I calculated the mean nearest-neighbour distance and density of 20 crystals that contain tin with HISS, using the unnamed plane-wave code, and the values are collected below. I list the mean atomic mass for reference. It comes from the formula, not from the calculations.

| crystal | mean atomic mass (u) | mean nearest-neighbour distance (Å) | density (g/cm³) |
|---|---|---|---|
| Ni4CuSn2Sb (I4/mmm) | 82.19 | 2.4937 | 8.4 |
| CoCuAgSn (Pmmm) | 87.26 | 2.6206 | 9.8 |
| Au5Sn (R32) | 183.93 | 2.9256 | 16.7 |
| InNi4Sn2Sb (I4/mmm) | 88.60 | 2.5474 | 8.4 |
| ZnCuAgSnS4 (I-4) | 60.47 | 2.3715 | 4.7 |
| V3Sn (Pm-3n) | 67.88 | 2.5177 | 7.7 |
| PdSnBr6 (R-3) | 88.07 | 2.5793 | 5.0 |
| Cu4AuSn (C2) | 94.98 | 2.6416 | 10.9 |
| SnS (Pnma) | 75.38 | 2.6139 | 5.0 |
| Cu2ZnSnS4 (I-4) | 54.93 | 2.3391 | 4.6 |
| AuSn (NiAs type) | 157.84 | 2.8301 | 11.5 |
| LaSnO (P4/nmm) | 91.21 | 2.6118 | 6.5 |
| NiCuAu2Sn4 (C2/m) | 123.88 | 2.6062 | 10.4 |
| V6GeSn (Pm-3) | 62.12 | 2.4259 | 7.5 |
| SiGe2Sn (P-4m2) | 73.01 | 2.4724 | 5.0 |
| Cu2ZnSnSe4 (I-4) | 78.38 | 2.4525 | 5.6 |
| CoSnPb (Ima2) | 128.28 | 2.6980 | 11.4 |
| RuSn2 (I4/mcm) | 112.83 | 2.7549 | 9.9 |
| Cu3Sn (Pmmn) | 77.34 | 2.6619 | 9.0 |
| SnPb3Se4 (C2/m) | 132.02 | 3.0359 | 7.7 |

The largest mean nearest-neighbour distance I found is that of SnPb3Se4 (3.0359 Å). The smallest mean nearest-neighbour distance is that of Cu2ZnSnS4 (2.3391 Å). Most crystals with a larger mean nearest-neighbour distance also have a higher mean atomic mass. This does not hold for Cu3Sn and InNi4Sn2Sb. With 2.6619 Å against 2.5474 Å, Cu3Sn has the larger mean nearest-neighbour distance, yet its mean atomic mass is lower: 77.34 u against 88.60 u. I also see the tendency broken for CoCuAgSn against NiCuAu2Sn4. With 2.6206 Å, CoCuAgSn has a larger mean nearest-neighbour distance than NiCuAu2Sn4 (2.6062 Å), while its mean atomic mass (87.26 u) is lower than that of NiCuAu2Sn4 (123.88 u).